# Maximum gap near the Fermi level and maximum shift of a host atom for point defects in crystals that contain tellurium

For 20 point defects in crystals that contain tellurium, the maximum gap near the Fermi level and maximum shift of a host atom were calculated in the unnamed plane-wave code at the PBEsol level and are listed in the table.

```
crystal      crystal structure                                                                                    defect  max. gap near the Fermi level (eV)  max. shift of a host atom (Å)
MnCdTe2                     Cm                                                         Te interstitial, cell of 33 atoms                                 0.3                          0.538
LiIn2CuTe4                 I-4                In-on-Li antisite, +2% biaxial strain in the (001) plane, cell of 32 atoms                                 0.2                          0.172
Cd2TeSe                     Cm                                         Se-on-Te antisite (site 1 of 3), cell of 24 atoms                                 0.3                          0.151
MgZnCdTe3                 P3m1                                               Te vacancy (next to 4 Mg), cell of 47 atoms                                 1.0                          0.565
MgZnCd2TeS3                 Pm                                 S vacancy (next to 1 Cd, 2 Mg and 1 Zn), cell of 31 atoms                                 1.6                          0.657
BeTe                  wurtzite                                                              Be vacancy, cell of 47 atoms                                 2.0                          0.101
ZnHg2Te3                    C2  Zn-on-Te antisite (4-fold site), −2% biaxial strain in the (100) plane, cell of 24 atoms                                 0.3                          0.236
In7Te10                    R32                                                Te vacancy (site 5 of 5), cell of 33 atoms                                 0.6                          0.565
Cd8Te3Se5                   Cm                                                Se vacancy (site 3 of 5), cell of 31 atoms                                 0.5                          0.863
Pb6Te2Se3S                P3m1                                                         Cu interstitial, cell of 49 atoms                                 0.3                          0.371
In2CdTe4                   I-4                                                         Cd interstitial, cell of 36 atoms                                 0.6                          0.390
Zn5Te3S2                   R3m                                                          H interstitial, cell of 31 atoms                                 0.6                          0.543
Pb7Te5S2                  R-3m                                                          S interstitial, cell of 43 atoms                                 0.4                          1.020
MgCdTe2                   P3m1                                                              Cd vacancy, cell of 35 atoms                                 1.4                          0.306
MgZn4Te5                   R3m                                                Te vacancy (site 4 of 5), cell of 29 atoms                                 1.4                          1.166
Cd5TeSe2S2               I-4m2                                                              Se vacancy, cell of 29 atoms                                 0.8                          0.799
MgZn6Te2Se5                R3m                                                Se vacancy (site 1 of 5), cell of 41 atoms                                 0.3                          0.829
Zn5Cd5Te8S2                 Cm                                                Cd vacancy (site 4 of 5), cell of 39 atoms                                 0.3                          0.343
MgMnTeO6                  P312                                                               O vacancy, cell of 26 atoms                                 0.9                          0.263
Bi2Sb2Te5S                  P1                                                Te vacancy (site 5 of 5), cell of 29 atoms                                 0.3                          0.356
```

Across the table the maximum shift of a host atom ranges from 0.101 Å for the Be vacancy in BeTe to 1.166 Å for the Te vacancy in MgZn4Te5. In this set, the maximum shift of a host atom does not follow the maximum gap near the Fermi level in any clear way.